We compute the formation energy and mean nearest-neighbour distance of 19 crystals that contain titanium with LDA, using SIESTA 5.4.2, and collect the results in the table below.

```
crystal     structure  formation energy (eV/atom)  mean nearest-neighbour distance (Å)
TiNb4Ru5       P4/mmm                      -0.304                               2.6809
TiTaWSi6           P2                      -0.564                               2.5149
Ti2Ta            P3m1                       0.068                               2.7058
TiSnS4           Imma                      -1.003                               2.4439
TiWO5            I4mm                      -2.708                               1.8379
Ti3VSi8          Amm2                      -0.606                               2.4575
Ti2TeSe2S        P3m1                      -1.025                               2.5366
Ti2Ag          I4/mmm                      -0.097                               2.7728
HfTiMo2N2          Pm                      -1.315                               2.0907
ZrTiTe2Se2         Pm                      -1.056                               2.6380
HfTiW2Mo2        Imm2                      -0.055                               2.7569
Zr2TiWSi4          Pm                      -0.700                               2.5052
TiSnS4           P3m1                      -1.031                               2.4877
TiSnSe4          Imma                      -0.718                               2.5808
Hf3TiN4          R-3m                      -2.404                               2.1934
TiSnSe4          P3m1                      -0.727                               2.6300
TiAl3N4         Pm-3m                      -1.838                               2.0405
Ti4C3N          Pm-3m                      -1.388                               2.1233
TiMoS4          P-6m2                      -1.384                               2.3952
```

A larger mean nearest-neighbour distance mostly goes with a higher formation energy in this set. The trend does not hold for ZrTiTe2Se2 and Ti3VSi8. Although the mean nearest-neighbour distance of ZrTiTe2Se2 is larger (2.6380 Å against 2.4575 Å), its formation energy is lower (-1.056 eV/atom against -0.606 eV/atom). The table spans formation energy values between -2.708 eV/atom, for TiWO5, and 0.068 eV/atom, for Ti2Ta. Averaged over the 4 crystals that contain nitrogen, the formation energy is -1.736 eV/atom. The other crystals give a mean of -0.794 eV/atom.